Here we turn to 11 crystals of four elements. Their minimum direct gaps, as listed in the table, come from calculations with revPBE performed in Elk 10.4.9. The structures used here are those obtained from a preceding relaxation with PBEsol. As for the mean atomic mass, it follows from the formula alone and is not a product of the calculations.

| crystal | structure | mean atomic mass (u) | minimum direct gap (eV) |
|---|---|---|---|
| AlGa2InAs4 | P-4m2 | 72.62 | 0.533 |
| YScGaN3 | P3m1 | 40.93 | 1.823 |
| YScAlN3 | P3m1 | 33.81 | 1.512 |
| MgSnSeS | R3m | 63.51 | 0.710 |
| AlGa3Sb2As2 | P-4m2 | 78.69 | 0.440 |
| MgPb2SeS2 | P-3m1 | 96.97 | 0.858 |
| TiGe2SnO6 | P4/mmm | 40.78 | 2.022 |
| CdPb2SeS2 | P-3m1 | 111.65 | 0.805 |
| MgCd2SeS2 | P3m1 | 65.37 | 1.273 |
| Ba2TiSnO6 | P4/mmm | 53.72 | 2.142 |
| BaSrTi2O6 | Pm | 41.67 | 2.405 |

Of the crystals listed, BaSrTi2O6 has the largest minimum direct gap, at 2.405 eV, and AlGa3Sb2As2 the smallest, at 0.440 eV. Where the mean atomic mass is higher, the minimum direct gap is usually smaller.

Counter to this trend, the mean atomic mass of Ba2TiSnO6 (53.72 u) is higher than that of YScAlN3 (33.81 u), and yet the minimum direct gap of Ba2TiSnO6 (2.142 eV) is larger than that of YScAlN3 (1.512 eV). Averaged over the 3 crystals that contain oxygen, the minimum direct gap is 2.190 eV, whereas the others average 0.994 eV. Not all of these crystals need exist outside of calculation. Results of this kind leave open whether they can be made.